The minimum direct gaps of crystals of four elements

For 15 crystals of four elements we tabulate the minimum direct gaps. These are computed results, obtained with PBE+D3(BJ) using Quantum ESPRESSO. We include the mean atomic mass for comparison, but it is derived from the formula rather than from the calculations.

```
crystal	structure	mean atomic mass (u)	minimum direct gap (eV)
InBSbP	R3m	69.59	0.7
Bi3SbTe3S3	Pm	122.77	0.4
AlB5PN5	Amm2	15.17	1.2
Ca3Ga2Cl2O5	I4/mmm	34.21	3.4
InBi2SbS6	R3m	84.69	0.6
Bi2Sb2Te3Se3	R3m	128.12	0.2
InBi2SbSe6	R3m	112.84	0.3
RbKBr2O8	R3m	34.36	2.8
Bi2Sb2Se3S3	Cm	99.46	0.2
InSb3Se3S3	R3m	81.32	0.2
K2Be2SbAs	P-6m2	48.82	0.7
AlGa2InS6	Cm	47.36	1.2
Zn4SiSnO8	F-43m	38.31	1.4
CuSbBr2F2	Pmn2_1	63.85	0.9
LiBiSCl2	Cmcm	63.78	2.5
```

As a general trend, a crystal with a larger minimum direct gap tends to have a lower mean atomic mass. Compare Bi3SbTe3S3 with InSb3Se3S3. The minimum direct gap is 0.4 eV for Bi3SbTe3S3 and 0.2 eV for InSb3Se3S3, so Bi3SbTe3S3 has the larger minimum direct gap, but its mean atomic mass is higher: 122.77 u against 81.32 u. A further exception is LiBiSCl2, which has a larger minimum direct gap than AlB5PN5 (2.5 eV compared with 1.2 eV) but a higher mean atomic mass (63.78 u compared with 15.17 u).